Calculated here with vdW-DF-cx in Quantum ESPRESSO: density of states near the Fermi level and Fermi velocity of 6 crystals that contain platinum, one row per crystal. The geometries used here come from an earlier relaxation with PBE. The mean atomic mass is not a calculated result but follows directly from the formula.

```
crystal  structure  DOS within 0.2 eV of the Fermi level (states/eV per atom)  mean atomic mass (u)  mean Fermi velocity (×10⁵ m/s)
Li2GaPt      F-43m                                                      0.347                 69.67                             8.4
Mg2GaPt      F-43m                                                      0.269                 78.35                            10.0
Zn2GaPt      F-43m                                                      0.317                 98.89                             8.3
PtGe2       I4/mmm                                                      0.562                113.45                             6.1
PtGe2       P6/mmm                                                      0.731                113.45                             5.7
GaAg2Pt      F-43m                                                      0.343                120.14                            10.1
```

At the top of the range sits GaAg2Pt, with a Fermi velocity of 10.1 ×10⁵ m/s. PtGe2 (P6/mmm) is at the bottom with 5.7 ×10⁵ m/s. On the whole, density of states near the Fermi level and Fermi velocity move in opposite directions. Where the density of states near the Fermi level is higher, the Fermi velocity is mostly lower. Compared with Zn2GaPt, Li2GaPt has a higher density of states near the Fermi level, 0.347 states/eV per atom against 0.317 states/eV per atom, and nevertheless a higher Fermi velocity, 8.4 ×10⁵ m/s against 8.3 ×10⁵ m/s.